**Point defects in crystals that contain sulfur and their calculated gap between filled and empty levels and maximum atomic spin moment**

Calculations with VASP 6.6.1 at the PBEsol level yielded the gap between filled and empty levels and maximum atomic spin moment reported below for 6 point defects in crystals that contain sulfur.

| crystal | crystal structure | defect | gap between filled and empty levels (eV) | max. spin moment of an atom (μB) |
|---|---|---|---|---|
| Na2SO4 | Cmcm | Na vacancy (6-fold site), cell of 27 atoms | 0.00 | 0.11 |
| Al2H2SO3 | – | Al vacancy (4-fold site), sheet, cell of 31 atoms | 0.15 | 0.21 |
| CdS | wurtzite | Sb-doped, cell of 36 atoms | 0.00 | 0.21 |
| AlGaS3 | R3c | S-on-Al antisite, cell of 40 atoms | 0.14 | 0.23 |
| ZrSeS2 | – | V-doped, sheet, cell of 32 atoms | 0.31 | 0.96 |
| NbCu3S4 | P-43m | Co-doped, cell of 32 atoms | 0.31 | 1.53 |

The gap between filled and empty levels and the maximum atomic spin moment tend to increase together, so that crystals whose gap between filled and empty levels is larger mostly show a larger maximum atomic spin moment. For the Al vacancy in Al2H2SO3 and the S-on-Al antisite in AlGaS3 the tendency does not hold. With 0.15 eV, the gap between filled and empty levels of the Al vacancy in Al2H2SO3 is larger than the 0.14 eV of the S-on-Al antisite in AlGaS3, yet its maximum atomic spin moment, 0.21 μB, is smaller than 0.23 μB.